# Results for crystals that contain iron, volume per atom, density and minimum optical phonon frequency

I calculated the volume per atom, density and minimum optical phonon frequency of 8 crystals that contain iron with MEAM in LAMMPS. The results are in the table.

| crystal | volume per atom (Å³) | density (g/cm³) | min. optical phonon at Γ (cm⁻¹) |
|---|---|---|---|
| FeCo7Ni8 (Fmmm) | 11.1 | 8.8 | 137 |
| Mn4FeCo3 (P4/mmm) | 11.5 | 8.1 | 99 |
| MnFeNi2 (P4mm) | 11.6 | 8.2 | 118 |
| Fe6Co (C2/m) | 11.7 | 8.0 | 94 |
| MnFeNi (I4mm) | 11.8 | 8.0 | 133 |
| Fe3Pt (Cu3Au type) | 12.6 | 11.9 | 145 |
| FePt (P4/mmm) | 13.1 | 15.8 | 173 |
| Fe5Ni (R-3m) | 13.6 | 6.9 | 69 |

In most cases, the crystal with the higher density also has the higher minimum optical phonon frequency. Not every pair follows the tendency. Mn4FeCo3 has a higher density than MnFeNi (8.1 g/cm³ against 8.0 g/cm³), yet its minimum optical phonon frequency of 99 cm⁻¹ is lower than the 133 cm⁻¹ of MnFeNi. The minimum optical phonon frequency ranges from 69 cm⁻¹ for Fe5Ni to 173 cm⁻¹ for FePt.